Crystals of space group I4/mmm: transverse speed of sound, elastic constant C44, bulk modulus and elastic constant C13

For 17 crystals of space group I4/mmm, this entry gives transverse speed of sound, elastic constant C44, bulk modulus and elastic constant C13 as obtained from PET-OMat-S calculations in UPET 0.3.1.

```
crystal    transverse speed of sound (km/s)  C44 (GPa)  bulk modulus (GPa)  C13 (GPa)
BaAg2Se2                                1.6       12.3               47.24       33.8
BaZn2B2                                 2.7       42.7               57.32       34.2
Ta8Co                                   1.7       46.0              192.08      160.2
Ir2RuSi6                                2.4       51.3              179.30      154.5
TiCr2Ga5                                2.8       59.1               68.82       53.6
Pd3Pt5                                  1.6       65.8              214.44      196.2
Co2Ag                                   2.4       73.1              130.66      111.2
TaAl3                                   3.6       93.5              130.35       70.2
Cr2Ga                                   3.4       94.0              131.36       87.3
AgW4                                    2.1       97.9              214.46      189.1
Ni2Cu2Ru                                2.6       99.4              187.80      157.0
Y2GaN3                                  4.1      101.6              143.34       98.0
ZrCo2Si2                                3.9      103.3              174.08      111.6
Co3Cu2Pt2                               2.5      108.6              186.86      156.0
Co4Pd                                   3.0      124.7              160.86      127.9
GaIn2N3                                 3.5      128.6              167.10      125.3
Ti4CN3                                  5.8      165.8              262.02      133.7
```

The bulk modulus ranges from 47.24 GPa for BaAg2Se2 to 262.02 GPa for Ti4CN3. In most cases, a crystal whose bulk modulus is higher also has a higher elastic constant C13. Ti4CN3 runs against this tendency: its bulk modulus of 262.02 GPa is higher than that of Ta8Co (192.08 GPa), yet its elastic constant C13, 133.7 GPa, is lower than the 160.2 GPa of Ta8Co.